## Maximum shift of a host atom, defect formation energy, density of states near the Fermi level and outward shift of the neighbours of tantalum vacancies

Using VASP 6.6.1 and r2SCAN+D3(BJ), the maximum shift of a host atom, defect formation energy, density of states near the Fermi level and outward shift of the neighbours were calculated for 9 tantalum vacancies, as listed in the table below.

<table>
<tr><th>crystal</th><th>crystal structure</th><th>defect</th><th>max. shift of a host atom (Å)</th><th>defect formation energy (eV)</th><th>DOS within 0.4 eV of the Fermi level (states/eV per atom)</th><th>mean outward shift of neighbours (Å)</th></tr>
<tr><td>Ta2Se</td><td>P4/nmm</td><td>Ta vacancy (8-fold site), cell of 23 atoms</td><td>0.119</td><td>1.0</td><td>0.4</td><td>-0.047</td></tr>
<tr><td>TaSe2</td><td>P6_3/mmc</td><td>Ta vacancy (site 2 of 2), cell of 35 atoms</td><td>0.086</td><td>1.7</td><td>0.5</td><td>-0.007</td></tr>
<tr><td>HfTaTe4</td><td>P-3m1</td><td>Ta vacancy, cell of 23 atoms</td><td>0.088</td><td>1.7</td><td>0.4</td><td>-0.056</td></tr>
<tr><td>HfTaSe4</td><td>P-3m1</td><td>Ta vacancy, cell of 23 atoms</td><td>0.107</td><td>3.2</td><td>0.3</td><td>-0.030</td></tr>
<tr><td>TaWSe3S</td><td>P3m1</td><td>Ta vacancy, cell of 23 atoms</td><td>0.099</td><td>4.0</td><td>0.2</td><td>0.020</td></tr>
<tr><td>TaWSe4</td><td>P-3m1</td><td>Ta vacancy, cell of 35 atoms</td><td>0.054</td><td>4.6</td><td>0.3</td><td>-0.046</td></tr>
<tr><td>TaWSe2S2</td><td>P-6m2</td><td>Ta vacancy, cell of 23 atoms</td><td>0.083</td><td>5.9</td><td>0.4</td><td>0.057</td></tr>
<tr><td>TiTa2MoS8</td><td>Pmm2</td><td>Ta vacancy (site 2 of 2), cell of 23 atoms</td><td>0.108</td><td>5.9</td><td>0.6</td><td>0.051</td></tr>
<tr><td>Ta2WMoS8</td><td>Pmm2</td><td>Ta vacancy (site 1 of 2), cell of 23 atoms</td><td>0.100</td><td>6.6</td><td>0.4</td><td>0.045</td></tr>
</table>

The highest defect formation energy belongs to the Ta vacancy in Ta2WMoS8, and the lowest to the Ta vacancy in Ta2Se. The outward shift of the neighbours mostly rises along with the defect formation energy. It does not hold for the Ta vacancy in TaWSe4 and the Ta vacancy in TaSe2. Here the crystal with the higher defect formation energy, the Ta vacancy in TaWSe4 (4.6 eV against 1.7 eV), is also the one whose outward shift of the neighbours is smaller (-0.046 Å against -0.007 Å).